### Survey of density, Debye temperature and elastic constant C44 across crystals that contain cadmium

We consider 10 crystals that contain cadmium. Their density, Debye temperature and elastic constant C44 were computed in the chgnet package at the CHGNet 0.3.0 level and are listed below.

```
crystal      structure  density (g/cm³)  elastic Debye temperature (K)  C44 (GPa)
CdAl2O4         spinel             5.04                         496.23       85.0
CdCO3             R-3c             4.73                         314.83       23.2
CdNiO2            R-3m             7.34                         254.78       21.4
MgCd2HgO4          R3m             6.55                         208.82       16.6
Mg2Cd3S5         I-4m2             3.63                         207.97       21.2
Mg3Cd       Cu3Au type             3.49                         173.46        9.9
Mg2Cd3Se5        I-4m2             4.47                         139.69        9.6
Mg2Cd3Te5        I-4m2             4.79                          89.49        4.5
ZnCd3Te4         P-43m             5.49                          76.57        3.2
CdTe       zinc blende             5.46                          66.95        3.0
```

At the top of the range lies CdAl2O4, with an elastic constant C44 of 85.0 GPa. At the bottom lies CdTe, with 3.0 GPa. A trend is visible. Crystals with a higher elastic constant C44 mostly show a higher Debye temperature. Mg2Cd3S5 is an exception. Its elastic constant C44 is higher than that of MgCd2HgO4 (21.2 GPa against 16.6 GPa). Yet its Debye temperature, 207.97 K, is lower than that of MgCd2HgO4, 208.82 K. A single element changes in the series Mg2Cd3S5 21.2 GPa, Mg2Cd3Se5 9.6 GPa, Mg2Cd3Te5 4.5 GPa, each time to the one below it. The elastic constant C44 goes down each time. On average, the elastic constant C44 is 36.5 GPa for the 4 crystals that contain oxygen, and 8.6 GPa for the rest.